For each of 13 crystals of four elements, Poisson's ratio and transverse speed of sound are given. These were obtained with MACE-MPA-0, run in MACE.

| crystal | structure | Poisson's ratio | transverse speed of sound (km/s) |
|---|---|---|---|
| GaCd2AgSe4 | I-42m | 0.3527 | 1.6 |
| LaScB2Se6 | R-3 | 0.3577 | 1.9 |
| ZnIn2SiO6 | P-6m2 | 0.3371 | 2.3 |
| HfTa2NiO8 | P2 | 0.3181 | 2.9 |
| Ti2NbCo8Cu | Pmm2 | 0.3380 | 3.0 |
| Al6NiPt2Ru3 | Cmmm | 0.2972 | 3.2 |
| HfTiCrN3 | Imm2 | 0.3066 | 3.3 |
| Al4GaAs3P2 | I-4m2 | 0.3060 | 3.3 |
| AlGa3In4O12 | R3 | 0.3131 | 3.4 |
| Mg2TiGeO6 | C2/m | 0.3508 | 3.5 |
| HfSiGe2O8 | Pm | 0.2515 | 4.4 |
| Zr6AlSiC4 | P-6m2 | 0.2300 | 4.5 |
| ScAl2GaO6 | R3 | 0.2885 | 4.7 |

A tendency is seen: as the transverse speed of sound rises, the Poisson's ratio mostly falls. Against this trend, the Poisson's ratio of Mg2TiGeO6 (0.3508) is higher than that of Al6NiPt2Ru3 (0.2972), even though the transverse speed of sound of Mg2TiGeO6 (3.5 km/s) is higher than that of Al6NiPt2Ru3 (3.2 km/s).

Averaged over the 5 crystals that contain aluminium, the transverse speed of sound is 3.8 km/s. Over the remaining crystals it is 2.9 km/s. At 4.7 km/s, the transverse speed of sound of ScAl2GaO6 is the highest in the table. The lowest is that of GaCd2AgSe4, at 1.6 km/s.